For 12 crystals that contain oxygen, the band gap, formation energy and effective electron mass were calculated with PBE using VASP, and the results are collected below.

| crystal | structure | band gap (eV) | formation energy (eV/atom) | electron mass (mₑ) |
|---|---|---|---|---|
| Li2TaOF5 | P3_1 | 4.69 | -3.0727 | 7.57 |
| HfMoO5 | Pmn2_1 | 0.76 | -2.5446 | 1.12 |
| ZrHf2GeO8 | P2 | 3.67 | -3.0017 | 1.04 |
| ZrHf3O8 | P-1 | 4.42 | -3.4909 | 0.92 |
| Sr3CaNb2O9 | P-3m1 | 2.94 | -2.9460 | 0.77 |
| Ba3Zr2TiO9 | P-3m1 | 2.50 | -3.2530 | 0.66 |
| CaSO4 | Pmn2_1 | 5.74 | -2.1926 | 0.53 |
| Ba3GaPO7 | P6_3mc | 3.36 | -2.5951 | 0.49 |
| Na3PH6O7 | R3 | 4.58 | -1.5812 | 0.48 |
| SrZr2PbO6 | I4mm | 3.35 | -2.8881 | 0.46 |
| Na4SiGeS4O2 | Cm | 2.56 | -1.3391 | 0.43 |
| BiSbO4 | Cmmm | 0.82 | -1.2716 | 0.37 |

The formation energy ranges from -3.4909 eV/atom for ZrHf3O8 up to -1.2716 eV/atom for BiSbO4. As a rule, the effective electron mass goes down as the formation energy goes up, though not in every case. It does not hold for HfMoO5 and Ba3Zr2TiO9. Here the crystal with the higher formation energy, HfMoO5 (-2.5446 eV/atom against -3.2530 eV/atom), is also the one whose effective electron mass is larger (1.12 mₑ against 0.66 mₑ). The 4 crystals that contain zirconium have a mean formation energy of -3.1584 eV/atom, the others one of -2.1929 eV/atom. Keep in mind that PBE usually underestimates band gaps compared with measurement. Calculations of this kind do not show whether all of these crystals can actually be made, and some of them exist only on paper.